## Work function and density of states near the Fermi level across films that contain aluminium

Calculations with PBE+rVV10L in VASP 6.6.1 supplied the work function and density of states near the Fermi level for the 8 films that contain aluminium listed here. The atomic positions and cell shapes come from a prior relaxation at the PBE level.

```json
[
  {"crystal": "MgAl(11-20)", "crystal structure": "R-3m", "film": "9.2 Å", "work function (eV)": 3.604, "DOS within 0.2 eV of the Fermi level (states/eV per atom)": 0.4},
  {"crystal": "AlFe(110)", "crystal structure": "CsCl type", "film": "8.1 Å", "work function (eV)": 4.621, "DOS within 0.2 eV of the Fermi level (states/eV per atom)": 0.9},
  {"crystal": "Al4CuRu(100)", "crystal structure": "P4/nmm", "film": "10.3 Å", "work function (eV)": 4.429, "DOS within 0.2 eV of the Fermi level (states/eV per atom)": 0.5},
  {"crystal": "Zr3Al(111)", "crystal structure": "–", "film": "8 Å, Al at the surface", "work function (eV)": 4.127, "DOS within 0.2 eV of the Fermi level (states/eV per atom)": 1.8},
  {"crystal": "Al2CuIr(110)", "crystal structure": "Cmme", "film": "6.5 Å", "work function (eV)": 4.826, "DOS within 0.2 eV of the Fermi level (states/eV per atom)": 0.5},
  {"crystal": "Mg2Zr9Al(111)", "crystal structure": "–", "film": "8 Å, Mg at the surface", "work function (eV)": 4.191, "DOS within 0.2 eV of the Fermi level (states/eV per atom)": 1.6},
  {"crystal": "Al2NiPt(100)", "crystal structure": "Pmn2_1", "film": "4.1 Å", "work function (eV)": 4.756, "DOS within 0.2 eV of the Fermi level (states/eV per atom)": 0.5},
  {"crystal": "AlCo(001)", "crystal structure": "P2_13", "film": "6.9 Å", "work function (eV)": 4.548, "DOS within 0.2 eV of the Fermi level (states/eV per atom)": 1.2}
]
```

Within this set, work function and density of states near the Fermi level vary without an evident link. Of all the entries, Zr3Al(111) shows the highest density of states near the Fermi level and MgAl(11-20) the lowest: 1.8 states/eV per atom against 0.4 states/eV per atom.